For 11 crystals of space group I-4, the mean nearest-neighbour distance, minimum optical phonon frequency and maximum zone-centre phonon frequency without LO shift listed in the table are results of calculations carried out with MACE 0.3.16 at the MACE-MPA-0 level. Only the mean atomic mass is independent of the calculations, being determined by the formula alone.

```
crystal     mean nearest-neighbour distance (Å)  min. optical phonon at Γ (cm⁻¹)  max. phonon at Γ, no LO shift (cm⁻¹)  mean atomic mass (u)
SiGe5N8                                    1.82                           150.35                                   831                    36
Li2ZnSnS4                                  2.39                            99.75                                   359                    41
LuHf2TaO8                                  2.01                            83.63                                   783                    70
LiAgB2S4                                   2.09                            83.07                                   601                    33
TiSiO4                                     1.66                            76.91                                   964                    23
GaCuBSe4                                   2.20                            76.28                                   489                    66
HfSi5N8                                    1.76                            45.49                                   916                    31
BiAsO4                                     1.81                            42.84                                   790                    58
Y2WSiO8                                    1.85                           -31.95                                   874                    43
BaSrRuPbO6                                 2.16                           -98.14                                   483                    63
SrCaNbGaO6                                 2.11                           -98.44                                   771                    39
```

Taken together, the entries show the maximum zone-centre phonon frequency without LO shift falling as the mean nearest-neighbour distance grows in most cases, so that a larger mean nearest-neighbour distance mostly goes with a lower maximum zone-centre phonon frequency without LO shift. A counterexample is provided by Y2WSiO8, whose mean nearest-neighbour distance is larger than that of BiAsO4 (1.85 Å against 1.81 Å) while its maximum zone-centre phonon frequency without LO shift is higher (874 cm⁻¹ against 790 cm⁻¹). Those 4 crystals in the table that contain silicon show a mean maximum zone-centre phonon frequency without LO shift of 896 cm⁻¹, the rest one of 611 cm⁻¹. The maximum zone-centre phonon frequency without LO shift spans the range from 359 cm⁻¹ for Li2ZnSnS4 to 964 cm⁻¹ for TiSiO4. Where the table reports a negative phonon frequency, this should be read as an imaginary frequency, which in turn shows that the crystal is not stable in the form considered.